**Computed volume per atom, maximum atomic spin moment and density for crystals of space group Cmmm**

What follows are the calculated volume per atom, maximum atomic spin moment and density of 12 crystals of space group Cmmm. The method was r2SCAN, and the program was the unnamed code. Unlike the other columns, the mean atomic mass is not a calculated value. It is read off the formula.

```
crystal       volume per atom (Å³)  max. spin moment of an atom (μB)  mean atomic mass (u)  density (g/cm³)
CoW7                        15.432                             1.847                168.23            18.10
Mn3Cd2Re3Ge4                17.680                             3.606                103.23             9.70
ZrRu2Pb3O9                  13.037                             1.087                 70.60             8.99
MnFeNi6                     11.003                             3.556                 57.87             8.73
Fe5Co3Ni2                   11.456                             3.099                 57.34             8.31
CrIn2TeO8                   11.727                             1.829                 44.77             6.34
CuBiF4                      15.258                             0.085                 58.09             6.32
HfTi2MoO8                   11.170                             0.978                 41.51             6.17
SrCo2O3                     13.046                             1.157                 42.25             5.38
SrCu3O4                     13.277                             0.573                 42.78             5.35
NbVO4                       11.014                             1.466                 34.64             5.22
FeNiF4                      11.524                             3.413                 31.75             4.58
```

The mean atomic mass and the density mostly move together. A higher mean atomic mass usually comes with a higher density. CuBiF4 and Fe5Co3Ni2 go against this tendency. CuBiF4 has the higher mean atomic mass, 58.09 u against 57.34 u. Yet its density is lower, 6.32 g/cm³ against 8.31 g/cm³. Heavier atoms alone do not make a crystal dense. In CuBiF4, each atom claims 15.258 Å³, against 11.456 Å³ in Fe5Co3Ni2. That extra space leaves CuBiF4 with the lower density. Density is mean atomic mass over volume per atom, and here the volume wins. Of all the crystals here, CoW7 has the highest density, at 18.10 g/cm³. FeNiF4 has the lowest, at 4.58 g/cm³.